## Calculated minimum direct gap, ionisation energy and electron affinity for films with (11-20) faces

Below are 9 films with (11-20) faces, each with its minimum direct gap, ionisation energy and electron affinity as calculated with BLYP in SIESTA. Structure relaxation was done separately, with PBE.

```
crystal,crystal structure,film,minimum direct gap (eV),ionisation energy (eV),electron affinity (eV)
ZnGeN2(11-20),R3m,8.1 Å,0.448,5.2,4.78
Ga2InSb2As(11-20),P3m1,6.6 Å,0.700,4.4,3.94
MgAlGaO4(11-20),R3m,4.8 Å,2.720,6.2,3.44
CdPbSeS(11-20),R3m,6.3 Å,1.630,5.0,3.42
MgZn4Se4S(11-20),R3m,4.0 Å,2.752,5.6,2.80
Y2Ni2BiSb(11-20),R3m,4.5 Å,0.487,2.9,2.42
CaZrPN(11-20),R3m,3.5 Å,1.791,3.8,2.08
YAlO3(11-20),R-3c,8.0 Å,4.030,6.1,2.06
Na3I2Cl(11-20),P-3m1,8.8 Å,3.550,5.4,1.83
```

The electron affinity ranges from 1.83 eV for Na3I2Cl(11-20) up to 4.78 eV for ZnGeN2(11-20). Crystals with a larger electron affinity mostly have a smaller minimum direct gap. MgAlGaO4(11-20) and Y2Ni2BiSb(11-20) go against this. MgAlGaO4(11-20) has the larger electron affinity, 3.44 eV to 2.42 eV, while its minimum direct gap of 2.720 eV is larger than the 0.487 eV of Y2Ni2BiSb(11-20). A further exception is MgZn4Se4S(11-20) compared with CaZrPN(11-20). By electron affinity, MgZn4Se4S(11-20) comes out ahead with 2.80 eV against 2.08 eV. Its minimum direct gap is nonetheless larger, 2.752 eV against 1.791 eV. The electron affinity of CaZrPN(11-20) is 2.08 eV, that of YAlO3(11-20) 2.06 eV, close to each other. Yet the minimum direct gap is 1.791 eV for CaZrPN(11-20) and 4.030 eV for YAlO3(11-20).